Density of states near the Fermi level, net spin moment per atom and degree of spin polarisation near the Fermi level of crystals of three elements

Here we give the density of states near the Fermi level, net spin moment per atom and degree of spin polarisation near the Fermi level for 11 crystals of three elements. These are calculated values, obtained with PBEsol in SIESTA. Before these calculations, all structures were relaxed with a different method, r2SCAN. Mean atomic masses were not computed in this study but derived from the formulas.

\begin{tabular}{lrrrrr}
\hline
crystal & structure & DOS within 0.2 eV of the Fermi level (states/eV per atom) & net moment per atom (μB) & degree of spin polarisation (\%) & mean atomic mass (u) \\
\hline
NaNiO2 & C2/m & 0.23 & 0.25 & 91.3 & 28.42 \\
Sr2FeO3 & Immm & 0.52 & 0.54 & 69.8 & 46.51 \\
MnFePt6 & P4/mmm & 0.80 & 1.09 & 0.9 & 160.16 \\
CrIn2F4 & I4/mmm & 0.30 & 0.53 & 40.2 & 51.09 \\
Fe3Pd3Pt2 & P-4m2 & 0.89 & 1.36 & 56.9 & 109.62 \\
Fe2PtSn & F-43m & 0.51 & 1.37 & 29.5 & 106.37 \\
In2NiO4 & I4/mmm & 0.23 & 0.09 & 34.5 & 50.33 \\
TiRuO4 & Cmmm & 0.60 & 0.16 & 38.6 & 35.49 \\
Sc2NiO4 & I4/mmm & 0.20 & 0.09 & 36.0 & 30.37 \\
Fe2CoPt5 & I4/mmm & 0.81 & 1.26 & 38.7 & 143.25 \\
Fe3Co3Pt2 & P-4m2 & 1.00 & 1.78 & 62.3 & 91.81 \\
\hline
\end{tabular}

On the whole, the larger the net spin moment per atom, the higher the density of states near the Fermi level. Compare Fe2PtSn and MnFePt6. The net spin moment per atom of Fe2PtSn (1.37 μB) is larger than that of MnFePt6 (1.09 μB), but the density of states near the Fermi level of Fe2PtSn (0.51 states/eV per atom) is lower than that of MnFePt6 (0.80 states/eV per atom). Compare Fe3Pd3Pt2 (net spin moment per atom 1.36 μB, density of states near the Fermi level 0.89 states/eV per atom) with Fe2PtSn (net spin moment per atom 1.37 μB, density of states near the Fermi level 0.51 states/eV per atom). The net spin moment per atom nearly agrees, while the density of states near the Fermi level does not. Mean net spin moment per atom: 1.37 μB for the 5 crystals that contain platinum, 0.28 μB for all others.